## Calculated mean nearest-neighbour distance, work function and density of states near the Fermi level of films with (110) faces that contain niobium

The table lists mean nearest-neighbour distance, work function and density of states near the Fermi level for 18 films with (110) faces that contain niobium, all calculated with PBE in VASP.

```
crystal       crystal structure                     film  mean nearest-neighbour distance (Å)  work function (eV)  DOS within 0.2 eV of the Fermi level (states/eV per atom)
NbAg(110)                     –   9 Å, Ag at the surface                                 2.80                4.17                                                      1.037
Nb(110)                     bcc                   11.7 Å                                 2.80                4.54                                                      1.438
TaNb(110)                     –   9 Å, Nb at the surface                                 2.78                4.54                                                      1.208
TaNb3(110)                Fm-3m                    9.4 Å                                 2.77                4.58                                                      1.370
Nb3Al8(110)                C2/m                   10.6 Å                                 2.71                4.20                                                      0.567
Nb3Mn2(110)                   –  12 Å, Mn at the surface                                 2.67                3.52                                                      1.233
ScNbRu2(110)                  –   9 Å, Nb at the surface                                 2.66                4.55                                                      0.783
Nb3V2(110)                    –   12 Å, V at the surface                                 2.64                3.83                                                      1.388
NbAlRu2(110)             P4/mmm                    8.8 Å                                 2.61                4.55                                                      0.573
Nb3Ni2(110)                   –  12 Å, Ni at the surface                                 2.57                4.12                                                      1.257
Nb3ZnNi(110)               I4mm                    4.7 Å                                 2.56                4.44                                                      1.127
NbAlCo2(110)             P4/mmm                    5.9 Å                                 2.52                4.29                                                      0.853
TiNbSi4(110)               F222                    8.3 Å                                 2.51                4.19                                                      0.469
HfNbC2(110)              P4/mmm                    9.1 Å                                 2.20                3.53                                                      0.236
ZrNbCN(110)              P4/mmm                    9.1 Å                                 2.19                2.97                                                      0.405
NbVBC(110)                    –   8 Å, Nb at the surface                                 2.08                4.07                                                      0.376
NbVC2(110)               P4/mmm                    8.7 Å                                 2.08                3.82                                                      0.563
NbC(110)            zinc blende                    5.1 Å                                 2.04                3.92                                                      0.539
```

The mean nearest-neighbour distance hardly separates ScNbRu2(110) (2.66 Å) from Nb3V2(110) (2.64 Å). Their density of states near the Fermi level, however, does: 0.783 states/eV per atom for ScNbRu2(110) and 1.388 states/eV per atom for Nb3V2(110). In most cases, the density of states near the Fermi level is higher where the mean nearest-neighbour distance is larger. NbAg(110) runs against this: its mean nearest-neighbour distance is larger than that of Nb3V2(110) (2.80 Å against 2.64 Å), yet its density of states near the Fermi level, 1.037 states/eV per atom, is lower than the 1.388 states/eV per atom of Nb3V2(110).